The values below were calculated, not measured. They cover elastic constant C12, elastic constant C33 and minimum optical phonon frequency for 11 crystals of space group R3m and were obtained with MACE-MPA-0 in MACE.

```
crystal     C12 (GPa)  C33 (GPa)  min. optical phonon at Γ (cm⁻¹)
NaScPBr          23.6      58.65                            75.01
NaAgIBr          25.9      31.19                            25.86
KAgO             31.0      37.81                            22.72
In5B2Sb7         33.0      95.74                            18.93
KNbS3            42.3      61.07                            72.04
KAgIBr           45.2      27.67                            22.71
RbAgIBr          63.3      31.69                            19.03
CoNiSi2Bi2       86.3     107.96                            47.14
NiCu2Ag         100.4     204.92                            62.15
CoNiPt2Si2      159.9     178.13                            88.91
TaCuWMo3        214.6     388.88                            81.95
```

The elastic constant C33 ranged from 27.67 GPa for KAgIBr to 388.88 GPa for TaCuWMo3. On the whole, a higher elastic constant C33 went with a higher elastic constant C12 in this table. Against this tendency, NaScPBr had a higher elastic constant C33 than KAgIBr (58.65 GPa and 27.67 GPa) but a lower elastic constant C12 (23.6 GPa and 45.2 GPa). Going down the group in NaAgIBr 31.19 GPa, KAgIBr 27.67 GPa, RbAgIBr 31.69 GPa, the elastic constant C33 followed no single direction. Of the crystals listed, 4 contain bromine. Their mean elastic constant C33 was 37.30 GPa, that of the others 153.50 GPa.